**Crystals of space group P3m1: minimum direct gaps**

For 17 crystals of space group P3m1 I ran HSE06 calculations in PySCF 2.15.1. The table shows the resulting minimum direct gaps. All geometries had been relaxed with r2SCAN before I ran these calculations. The mean atomic mass in the table is taken from the formula and is not a calculation result.

\begin{tabular}{lrr}
\hline
crystal & mean atomic mass (u) & minimum direct gap (eV) \\
\hline
LaScO3 & 46.4 & 5.260 \\
ScGa2BN4 & 31.4 & 3.633 \\
BaTiO3 & 46.6 & 3.414 \\
Al2GaP3 & 36.1 & 2.946 \\
YScGaN3 & 40.9 & 2.861 \\
Si5Ge & 35.5 & 2.149 \\
BaTiS3 & 56.3 & 1.615 \\
ScIn3N4 & 55.7 & 1.384 \\
GaInN2 & 53.1 & 1.231 \\
AlInAs2 & 72.9 & 1.185 \\
Cd2HgS3 & 86.9 & 1.053 \\
In3BN4 & 51.4 & 1.002 \\
SiGe & 50.4 & 0.972 \\
Cd3HgSe2S2 & 95.0 & 0.882 \\
GaIn3N4 & 58.8 & 0.831 \\
In2AsP & 83.9 & 0.611 \\
AlInSbP & 73.6 & 0.592 \\
\hline
\end{tabular}

LaScO3 has the largest minimum direct gap in the table at 5.260 eV, and AlInSbP has the smallest minimum direct gap at 0.592 eV. I see a tendency for a larger minimum direct gap to come with a lower mean atomic mass, with a few entries that don't follow it.

I'd point to BaTiS3 and SiGe as one exception. The minimum direct gap is 1.615 eV for BaTiS3 and 0.972 eV for SiGe, while the mean atomic mass is 56.3 u for BaTiS3 and 50.4 u for SiGe, so the mean atomic mass of BaTiS3 is higher despite its larger minimum direct gap. Cd2HgS3 and GaIn3N4 break the trend as well. Cd2HgS3 has the larger minimum direct gap of the two (1.053 eV vs. 0.831 eV), but its mean atomic mass of 86.9 u is higher than the 58.8 u I get for GaIn3N4. The mean minimum direct gap is 3.284 eV among the 4 crystals that contain scandium, against 1.422 eV among those that don't.